Density, mean nearest-neighbour distance and minimum direct gap in crystals of three elements

The following table contains the density, mean nearest-neighbour distance and minimum direct gap of 11 crystals of three elements. None of the values are measured. They were obtained from calculations with r2SCAN in the unnamed code. The column for mean atomic mass comes from the chemical formula alone and not from the calculations.

<table>
<tr><th>crystal</th><th>structure</th><th>density (g/cm³)</th><th>mean nearest-neighbour distance (Å)</th><th>minimum direct gap (eV)</th><th>mean atomic mass (u)</th></tr>
<tr><td>SrB2C2</td><td>I4/mcm</td><td>3.73</td><td>1.81</td><td>0.79</td><td>26.7</td></tr>
<tr><td>Mg3Zn3N4</td><td>P2/m</td><td>4.50</td><td>1.96</td><td>1.33</td><td>32.5</td></tr>
<tr><td>WSiO5</td><td>I4mm</td><td>4.73</td><td>1.71</td><td>2.11</td><td>41.7</td></tr>
<tr><td>Si2GeN4</td><td>Imma</td><td>4.99</td><td>1.82</td><td>2.48</td><td>26.4</td></tr>
<tr><td>Sc2GaN3</td><td>P-3m1</td><td>5.22</td><td>2.19</td><td>2.38</td><td>33.6</td></tr>
<tr><td>NbGaO4</td><td>Cmmm</td><td>5.76</td><td>1.98</td><td>2.04</td><td>37.8</td></tr>
<tr><td>ZrSeO</td><td>P2_13</td><td>6.19</td><td>2.30</td><td>2.98</td><td>62.1</td></tr>
<tr><td>Zr3HfSe8</td><td>P-4m2</td><td>6.24</td><td>2.67</td><td>0.72</td><td>90.3</td></tr>
<tr><td>LiTaO3</td><td>P2_1/c</td><td>6.51</td><td>1.91</td><td>4.55</td><td>47.2</td></tr>
<tr><td>Ge2SnN4</td><td>R3m</td><td>6.88</td><td>1.98</td><td>1.46</td><td>45.7</td></tr>
<tr><td>In2WO6</td><td>P4_2/mnm</td><td>7.62</td><td>1.97</td><td>2.04</td><td>56.6</td></tr>
</table>

Of all the entries, Zr3HfSe8 shows the smallest minimum direct gap and LiTaO3 the largest, with values of 0.72 eV and 4.55 eV respectively. The density does not follow the minimum direct gap in any evident way here. Of the crystals listed, 5 contain oxygen. Their mean minimum direct gap is 2.74 eV, while the mean for all others is 1.53 eV.